# Point defects in crystals that contain cobalt and their calculated change in volume per atom, maximum atomic spin moment, substitution energy and distance to the site's neighbours

The table below lists the change in volume per atom, maximum atomic spin moment, substitution energy and distance to the site's neighbours of 9 point defects in crystals that contain cobalt, calculated with PBE in VASP 6.6.1.

```
crystal   crystal structure                      defect  change in volume (%)  max. spin moment of an atom (μB)  substitution energy (eV)  mean distance to neighbours (Å)
CoMoGe                P-62m  As-doped, cell of 27 atoms                 −0.12                              0.84                     −0.16                           2.5360
Co                      fcc  Pt-doped, cell of 27 atoms                  1.99                              1.70                     −0.14                           2.5531
SrCo2As2             I4/mmm  Ni-doped, cell of 25 atoms                  0.20                              0.67                     −0.07                           2.3696
Fe3Co2Ni             P4/mmm  Pd-doped, cell of 24 atoms                  1.29                              2.75                      0.12                           2.5982
Fe7Co                 Im-3m  Ni-doped, cell of 32 atoms                  0.33                              2.50                      0.24                           2.4792
FeCo              CsCl type  Zn-doped, cell of 32 atoms                  0.55                              2.76                      0.50                           2.5097
CoCO3                  R-3c  Cu-doped, cell of 40 atoms                  0.05                              2.63                      0.55                           2.1704
GaCo              CsCl type  Ru-doped, cell of 32 atoms                  1.02                              1.55                      1.41                           2.5310
FeCo2Ge             Heusler  Au-doped, cell of 32 atoms                  2.52                              2.88                      1.97                           2.6033
```

Crystals with a larger change in volume per atom tend to have a larger distance to the site's neighbours as well, although the trend is not strict. Compare Ni-doped Fe7Co with As-doped CoMoGe. The change in volume per atom is 0.33 % for Ni-doped Fe7Co and −0.12 % for As-doped CoMoGe, so it is larger for Ni-doped Fe7Co, yet the distance to the site's neighbours of Ni-doped Fe7Co, 2.4792 Å, is smaller than the 2.5360 Å of As-doped CoMoGe. The change in volume per atom ranges from −0.12 % for As-doped CoMoGe to 2.52 % for Au-doped FeCo2Ge. Only neutral defects are considered here, and the energies assume exchange of atoms with the pure elements.